This file covers 10 crystals of three elements. Their band gaps are results of calculations with vdW-DF-cx in SIESTA, not measured values. Structural relaxation was carried out separately, with PBEsol, before the properties were computed. Mean atomic masses are derived from the formulas and do not depend on the calculations.

```json
[
  {"crystal": "YNiPt4", "structure": "Cmmm", "mean atomic mass (u)": 155, "band gap (eV)": 0.00},
  {"crystal": "RhIr2Mo", "structure": "P3m1", "mean atomic mass (u)": 146, "band gap (eV)": 0.00},
  {"crystal": "TiAuPd", "structure": "Cmme", "mean atomic mass (u)": 117, "band gap (eV)": 0.00},
  {"crystal": "Hf5SnN6", "structure": "C2/m", "mean atomic mass (u)": 91, "band gap (eV)": 0.00},
  {"crystal": "Fe2NiRu", "structure": "R-3m", "mean atomic mass (u)": 68, "band gap (eV)": 0.00},
  {"crystal": "Ba3SnO5", "structure": "I4/mcm", "mean atomic mass (u)": 68, "band gap (eV)": 1.39},
  {"crystal": "MgZnSe2", "structure": "P6_3mc", "mean atomic mass (u)": 62, "band gap (eV)": 1.87},
  {"crystal": "Ga2AsP", "structure": "Ima2", "mean atomic mass (u)": 61, "band gap (eV)": 1.17},
  {"crystal": "Sc2AlN3", "structure": "C2/c", "mean atomic mass (u)": 26, "band gap (eV)": 0.48},
  {"crystal": "Mg2TiO4", "structure": "Imma", "mean atomic mass (u)": 23, "band gap (eV)": 2.73}
]
```

As a tendency, the mean atomic mass is lower for crystals whose band gap is larger. The tendency does not hold for Ba3SnO5 and Sc2AlN3. Although the band gap of Ba3SnO5 is larger (1.39 eV compared with 0.48 eV), its mean atomic mass, 68 u, is higher than that of Sc2AlN3, 26 u.